# Elastic constant C13 and elastic constant C33 of crystals of space group P4/mmm from calculation

The table below lists the elastic constant C13 and elastic constant C33 of 11 crystals of space group P4/mmm, all of which were calculated with PET-OMat-S+D3(BJ) in UPET 0.3.1.

| crystal | C13 (GPa) | C33 (GPa) |
|---|---|---|
| CsNaPb2Br6 | 6 | 45 |
| Rb5PH2 | 0 | 6 |
| Na3HI2 | 1 | 23 |
| K2NiCl4 | 9 | 32 |
| CsNaPb2Cl6 | 5 | 46 |
| YSc2AlN4 | 101 | 393 |
| YAlN2 | 93 | 365 |
| K2CuCl4 | 9 | 27 |
| BaZr2PbO6 | 86 | 304 |
| LiMg6InO8 | 97 | 257 |
| YSc5N6 | 91 | 399 |

On the whole, the elastic constant C33 is higher where the elastic constant C13 is higher, even if not every pair of crystals follows this pattern. Not all crystals follow the trend, as K2CuCl4 and CsNaPb2Cl6 show. The elastic constant C13 is higher for K2CuCl4 (9 GPa versus 5 GPa), but the elastic constant C33 of K2CuCl4, 27 GPa, is lower than that of CsNaPb2Cl6, 46 GPa. Of all the crystals listed, YSc2AlN4 shows the highest elastic constant C13 (101 GPa) and Rb5PH2 the lowest (0 GPa).